Listed below are 11 crystals that contain aluminium, each with its effective hole mass and volume per atom as calculated with LDA in GPAW.

| crystal | structure | hole mass (mₑ) | volume per atom (Å³) |
|---|---|---|---|
| GaAl3N4 | P-43m | 1.0 | 10.60 |
| Al2Ga4As3P3 | C2 | 0.2 | 21.17 |
| Al3InAs4 | Pm | 0.2 | 23.48 |
| AlSbO3 | P4mm | 0.4 | 11.05 |
| AlGa2In2As5 | Cm | 0.1 | 24.17 |
| InAlN2 | Cm | 0.4 | 12.45 |
| Al3InB2N6 | P3m1 | 0.8 | 9.53 |
| Al4TeSe2S | P3m1 | 0.3 | 24.42 |
| AlGa2InAs4 | P-4m2 | 0.1 | 23.51 |
| LiAlBr4 | Cmmm | 1.0 | 23.45 |
| MgSc2ZnAl2O8 | Imm2 | 1.1 | 10.31 |

- With 24.42 Å³, Al4TeSe2S has the largest volume per atom in the table, and Al3InB2N6 has the smallest, at 9.53 Å³.
- In general, a larger volume per atom goes with a smaller effective hole mass, though not in every case.
- An exception appears with LiAlBr4 and AlSbO3. Although LiAlBr4 has the larger volume per atom (23.45 Å³ against 11.05 Å³), its effective hole mass of 1.0 mₑ is larger than the 0.4 mₑ of AlSbO3.
- A further exception is found for Al4TeSe2S and AlGa2InAs4. Al4TeSe2S has the larger volume per atom (24.42 Å³ against 23.51 Å³), yet its effective hole mass of 0.3 mₑ is larger than the 0.1 mₑ of AlGa2InAs4.
- Similar in volume per atom (23.48 Å³ and 23.45 Å³), the crystals Al3InAs4 and LiAlBr4 nonetheless differ markedly in effective hole mass, at 0.2 mₑ and 1.0 mₑ.